# Calculated density of states near the Fermi level and lattice parameter a for crystals of space group R-3m that contain gallium

The table below covers 7 crystals of space group R-3m that contain gallium. Its columns give the density of states near the Fermi level and lattice parameter a. None of these values was measured. They come from vdW-DF-C09 calculations in SIESTA.

```
crystal  DOS within 0.2 eV of the Fermi level (states/eV per atom)   a (Å)
GaSb                                                          0.04  4.3686
GaAgO2                                                        0.13  2.9829
Ga2Se3                                                        0.19  3.7575
Li3Ga2                                                        0.19  4.3547
GaHgSe2                                                       0.19  3.9141
GaInSe2                                                       0.28  4.0620
Ga2Te3                                                        0.33  4.1146
```

The highest density of states near the Fermi level belongs to Ga2Te3 (0.33 states/eV per atom). The lowest density of states near the Fermi level belongs to GaSb (0.04 states/eV per atom). There is no clear link between the lattice parameter a and the density of states near the Fermi level here. A similar lattice parameter a does not mean a similar density of states near the Fermi level. GaSb and Li3Ga2 show this: 4.3686 Å and 4.3547 Å for the lattice parameter a, but 0.04 states/eV per atom and 0.19 states/eV per atom for the density of states near the Fermi level.